### Crystals that contain oxygen: band gap and Poisson's ratio

Listed below are 18 crystals that contain oxygen together with their band gap and Poisson's ratio, each obtained from an r2SCAN+rVV10 calculation in the unnamed code.

```
crystal,band gap (eV),Poisson's ratio
MgZnCd2O4 (Amm2),0.92,0.42
ZnO (P4_2/mnm),1.16,0.39
ZnO (zinc blende),1.08,0.38
ZnO (wurtzite),1.19,0.38
ZnGe2SnO5 (P3m1),0.00,0.36
HfZnGe2O5 (P3m1),0.29,0.35
Cs4AgAu3O4 (Fmm2),1.60,0.33
AlGaCu2O4 (P-3m1),1.73,0.32
Sr2CuTeO6 (I4/m),0.78,0.32
Y2Si2O7 (P2_1/c),5.56,0.30
SrSb2O6 (P-31m),3.73,0.29
MgTiO3 (R3c),3.89,0.28
Ca2SnO4 (Pbam),3.51,0.27
MgBe3O4 (I-42m),6.68,0.27
WO2 (P6_3/mmc),1.19,0.26
MgCdH4O4 (C2/m),3.07,0.25
MgSiO3 (R3c),6.50,0.24
Al2O3 (R-3),6.89,0.23
```

The Poisson's ratio ranges from 0.23 for Al2O3 up to 0.42 for MgZnCd2O4. There is a general tendency for the Poisson's ratio to be lower where the band gap is larger, although the pattern is not strict. Y2Si2O7 and WO2 illustrate an exception: the band gap of Y2Si2O7 (5.56 eV) is larger than that of WO2 (1.19 eV), but the Poisson's ratio of Y2Si2O7 (0.30) is higher than that of WO2 (0.26). Splitting the table, the 6 entries that contain zinc average 0.38 in Poisson's ratio, compared with 0.28 for the others.